Calculated mean nearest-neighbour distance and work function of films that contain silicon

For each of 12 films that contain silicon the table gives mean nearest-neighbour distance and work function from r2SCAN calculations run in the unnamed code.

```
crystal,crystal structure,film,mean nearest-neighbour distance (Å),work function (eV)
Na2CdSi(110),F-43m,7.4 Å,2.887,2.39
LaSi(010),Pnma,7.9 Å,2.757,2.78
Y2Sc2Si3(11-20),P-6m2,7.1 Å,2.662,3.71
Hf2SiGe3(100),–,"8 Å, Si at the surface",2.598,4.62
LaAlSi2(11-20),P-3m1,8.3 Å,2.595,3.47
ZrSi2(110),Fddd,8.8 Å,2.538,3.84
TiSiGe(001),C2/c,4.4 Å,2.504,3.77
W2MoSi6(001),C222,13.2 Å,2.497,4.20
Zr3RuW2Si2C(010),–,"12 Å, C at the surface",2.405,3.53
NiPtSiGe(100),Pmn2_1,10.7 Å,2.338,4.84
MoSiC2(11-20),P3m1,9.4 Å,1.892,4.54
SiC(11-20),R-3m,7.7 Å,1.687,4.95
```

In this table, a larger work function usually comes with a smaller mean nearest-neighbour distance. Not every pair fits. Although the work function of Hf2SiGe3(100) is larger than that of Zr3RuW2Si2C(010) (4.62 eV, 3.53 eV), its mean nearest-neighbour distance, 2.598 Å, is larger than the 2.405 Å of Zr3RuW2Si2C(010). Close in work function (4.62 eV, 4.54 eV), Hf2SiGe3(100) and MoSiC2(11-20) are clearly apart in mean nearest-neighbour distance (2.598 Å, 1.892 Å). The mean nearest-neighbour distance is largest for Na2CdSi(110) (2.887 Å) and smallest for SiC(11-20) (1.687 Å).